### Density of states near the Fermi level, maximum atomic spin moment and defect formation energy of cobalt vacancies

The table lists the density of states near the Fermi level, maximum atomic spin moment and defect formation energy of 7 cobalt vacancies, calculated with PBEsol in VASP.

```
crystal     crystal structure                                                defect  DOS within 0.4 eV of the Fermi level (states/eV per atom)  max. spin moment of an atom (μB)  defect formation energy (eV)
MnFeCoNi5              P4/mmm                          Co vacancy, cell of 31 atoms                                                      0.956                               3.2                          1.93
Co5Ni4                 I4/mmm  Co vacancy (next to 8 Co and 4 Ni), cell of 26 atoms                                                      1.148                               1.7                          1.88
MnCoNi6                P4/mmm                          Co vacancy, cell of 31 atoms                                                      1.220                               3.2                          1.42
Al9Co7                  Pm-3m            Co vacancy (site 2 of 3), cell of 31 atoms                                                      0.543                               0.2                          1.40
CoAg                     R-3m                          Co vacancy, cell of 31 atoms                                                      1.116                               1.8                          0.62
Co5Pd                      Cm            Co vacancy (site 4 of 5), cell of 35 atoms                                                      0.992                               1.8                          2.17
TiTa2NbCo8               P3m1            Co vacancy (site 3 of 4), cell of 35 atoms                                                      1.412                               0.8                          2.22
```

For these crystals, the density of states near the Fermi level does not follow the maximum atomic spin moment in any clear way. Averaged over the 3 crystals that contain nickel, the maximum atomic spin moment is 2.7 μB, compared with 1.2 μB for the rest.

Defect energies in this section assume neutral defects and atoms exchanged with the pure elements.